# Table of maximum zone-centre phonon frequency without LO shift and volume per atom for crystals of space group Cm

This page collects maximum zone-centre phonon frequency without LO shift and volume per atom for 14 crystals of space group Cm. All values come from PBEsol calculations in the unnamed plane-wave code.

| crystal | max. phonon at Γ, no LO shift (cm⁻¹) | volume per atom (Å³) |
|---|---|---|
| Sc2TiSiO7 | 991 | 12.2 |
| HfSiGeN4 | 943 | 10.7 |
| ZrTi2Pb3O9 | 799 | 13.1 |
| YAlGa2O6 | 721 | 11.5 |
| ZrNb2Pb3O9 | 705 | 13.6 |
| Sc2AlGaN4 | 685 | 10.1 |
| AlGa3P2N2 | 656 | 15.2 |
| YSc4InN6 | 639 | 11.9 |
| ZnCu2SiSeS3 | 484 | 18.3 |
| AlGaIn4P6 | 404 | 23.6 |
| AlGaInAs3 | 347 | 24.4 |
| Al2In3SbAs4 | 344 | 27.1 |
| MgCd5S6 | 335 | 24.3 |
| Zn2SnTe2Se | 208 | 29.2 |

Sc2TiSiO7 shows the highest maximum zone-centre phonon frequency without LO shift in the table, at 991 cm⁻¹, while Zn2SnTe2Se has the lowest, at 208 cm⁻¹. Most crystals that have a higher maximum zone-centre phonon frequency without LO shift show a smaller volume per atom. The tendency does not hold for Sc2TiSiO7 and Sc2AlGaN4. With 991 cm⁻¹ against 685 cm⁻¹, Sc2TiSiO7 has the higher maximum zone-centre phonon frequency without LO shift, yet its volume per atom (12.2 Å³) is larger than that of Sc2AlGaN4 (10.1 Å³). For the 4 crystals that contain oxygen, the mean maximum zone-centre phonon frequency without LO shift is 804 cm⁻¹. For all others it is 504 cm⁻¹.